For 10 crystals of space group P2/c, I give the lattice parameter c and mean nearest-neighbour distance below. These are calculated values, obtained with PBEsol as implemented in Quantum ESPRESSO.

```
crystal	c (Å)	mean nearest-neighbour distance (Å)
TiNiSi4	6.023	2.4120
HfTi3O8	5.613	1.9375
NbSnO4	5.196	1.9808
InAgW2O8	5.039	1.9072
LaNbO4	5.459	1.9949
LaTaO4	5.457	2.0056
TiSiGe	4.830	2.5372
Ta3NbC4	5.445	2.2107
ZrHfO4	5.993	2.0574
LiGaW2O8	4.891	1.8605
```

Of all entries, TiSiGe shows the largest mean nearest-neighbour distance, 2.5372 Å. At the other end is LiGaW2O8, with 1.8605 Å. There is no evident trend connecting the lattice parameter c with the mean nearest-neighbour distance in these data.